### A comparison of ionisation energy, band gap and electron affinity across films with (11-20) faces

Here we consider 10 films with (11-20) faces and report their ionisation energy, band gap and electron affinity, which were calculated at the PBE0@PBE level with GPAW. The geometries were taken from an earlier relaxation with PBE.

| crystal | crystal structure | film | ionisation energy (eV) | band gap (eV) | electron affinity (eV) |
|---|---|---|---|---|---|
| GeTe(11-20) | R3m | 10.6 Å | 5.444 | 1.6 | 3.82 |
| AlInAs2(11-20) | R3m | 8.4 Å | 5.864 | 2.5 | 3.40 |
| Mg2PBr(11-20) | R3m | 8.5 Å | 6.109 | 2.6 | 3.48 |
| AlGaInP3(11-20) | P3m1 | 8.0 Å | 6.259 | 2.8 | 3.50 |
| Cd2TeSe(11-20) | P3m1 | 9.1 Å | 6.450 | 2.8 | 3.63 |
| MgCdTe2(11-20) | R3m | 13.9 Å | 6.388 | 3.0 | 3.36 |
| Ga3AlAs4(11-20) | P3m1 | 4.1 Å | 6.336 | 3.2 | 3.10 |
| AlGaO3(11-20) | R-3 | 9.9 Å | 8.815 | 4.7 | 4.14 |
| SiC(11-20) | wurtzite | 6.2 Å, H-capped | 6.288 | 5.1 | 1.18 |
| NaBiF4(11-20) | R-3m | 6.2 Å | 8.014 | 6.0 | 2.03 |

Crystals with a higher ionisation energy tend to have a larger band gap as well. Not every pair follows this pattern. Although Cd2TeSe(11-20) has a higher ionisation energy than SiC(11-20), 6.450 eV versus 6.288 eV, its band gap of 2.8 eV is smaller than that of SiC(11-20), which is 5.1 eV.